## Crystals with the Heusler structure that contain copper: volume per atom and Fermi velocity

The volume per atom and Fermi velocity listed here for 8 crystals with the Heusler structure that contain copper are calculated values (LDA, GPAW).

```
crystal  volume per atom (Å³)  mean Fermi velocity (×10⁵ m/s)
TiCu2Pt                 12.89                           2.900
TaGaCu2                 13.32                           3.837
TiZnCu2                 12.40                           4.531
ZrZnCu2                 13.86                           5.656
HfZnCu2                 13.62                           6.217
MnAlCu2                 11.98                           6.579
LiZnCu2                 11.52                          11.209
CuAg2Sn                 16.35                          12.033
```

The volume per atom is largest for CuAg2Sn (16.35 Å³) and smallest for LiZnCu2 (11.52 Å³). Here the Fermi velocity gives no clear indication of the volume per atom. Along TiZnCu2 12.40 Å³, ZrZnCu2 13.86 Å³, HfZnCu2 13.62 Å³ the volume per atom changes direction at least once going down the group.